# Fermi velocities of crystals of two elements: calculated values

This table holds calculated Fermi velocities for 10 crystals of two elements. The calculations used LDA (VWN) and were run in FLEUR MaX-R8.1. The crystal structures used here had been relaxed beforehand with PBEsol. I did not calculate the mean atomic mass. It comes directly from the chemical formula.

| crystal | structure | mean Fermi velocity (×10⁵ m/s) | mean atomic mass (u) |
|---|---|---|---|
| LaCu2 | P6/mmm | 5.430 | 88.67 |
| Zr3Hf | Cu3Au type | 4.658 | 113.04 |
| Au3Pd | I4/mmm | 9.163 | 174.33 |
| Fe3Si | Cu3Au type | 1.849 | 48.91 |
| NbP | WC type | 3.163 | 61.94 |
| NaIn | Fd-3m | 7.650 | 68.91 |
| LaS | NiAs type | 3.679 | 85.48 |
| CrAs | NiAs type | 3.117 | 63.46 |
| MnCo | P4/mmm | 3.067 | 56.94 |
| AlRu | CsCl type | 5.678 | 64.03 |

The Fermi velocity and the mean atomic mass tend to move together in this set: crystals with a higher Fermi velocity usually have a higher mean atomic mass. The tendency does not hold for NaIn and Zr3Hf. With 7.650 ×10⁵ m/s against 4.658 ×10⁵ m/s, NaIn has the higher Fermi velocity, but its mean atomic mass, 68.91 u, is lower than that of Zr3Hf, 113.04 u. At the top of the Fermi velocity range is Au3Pd with 9.163 ×10⁵ m/s, and at the bottom is Fe3Si with 1.849 ×10⁵ m/s.